Table lists 16 crystals that contain rhenium with Fermi velocity, density and mean nearest-neighbour distance, calculated with PBEsol in VASP.

| crystal | mean Fermi velocity (×10⁵ m/s) | density (g/cm³) | mean nearest-neighbour distance (Å) |
|---|---|---|---|
| Co2ReSi (Heusler) | 1.56 | 11.8 | 2.48 |
| LaZn2Re (P4/mmm) | 3.16 | 10.4 | 2.64 |
| YTaZnRe (F-43m) | 3.30 | 12.2 | 2.85 |
| ScTaZnRe (F-43m) | 3.33 | 12.2 | 2.77 |
| Cr3Re (P4/mmm) | 3.51 | 11.7 | 2.51 |
| TiNb2Re (P2/m) | 4.02 | 10.8 | 2.69 |
| Re3Mo (Pmm2) | 4.10 | 18.4 | 2.75 |
| Ta2RuRe (Heusler) | 4.62 | 17.2 | 2.73 |
| VRe (CsCl type) | 5.19 | 14.5 | 2.60 |
| NbRe3 (P2/m) | 5.21 | 17.8 | 2.66 |
| NbRe3 (Cmmm) | 5.28 | 17.8 | 2.68 |
| ReMo3 (P4/mmm) | 5.37 | 13.0 | 2.70 |
| ZnRe (CsCl type) | 5.78 | 15.4 | 2.60 |
| NbRe2Mo (C2/m) | 6.25 | 15.1 | 2.71 |
| ReW3 (R-3m) | 6.53 | 19.8 | 2.72 |
| ReW (Cmmm) | 6.97 | 20.2 | 2.69 |

- In most rows a higher density goes with a higher Fermi velocity.
- Re3Mo and ReMo3 go against the trend. Density: 18.4 g/cm³ and 13.0 g/cm³. Fermi velocity: 4.10 ×10⁵ m/s and 5.37 ×10⁵ m/s, so the Fermi velocity of Re3Mo is lower.
- Of all entries, ReW has the highest Fermi velocity and Co2ReSi the lowest (6.97 ×10⁵ m/s and 1.56 ×10⁵ m/s).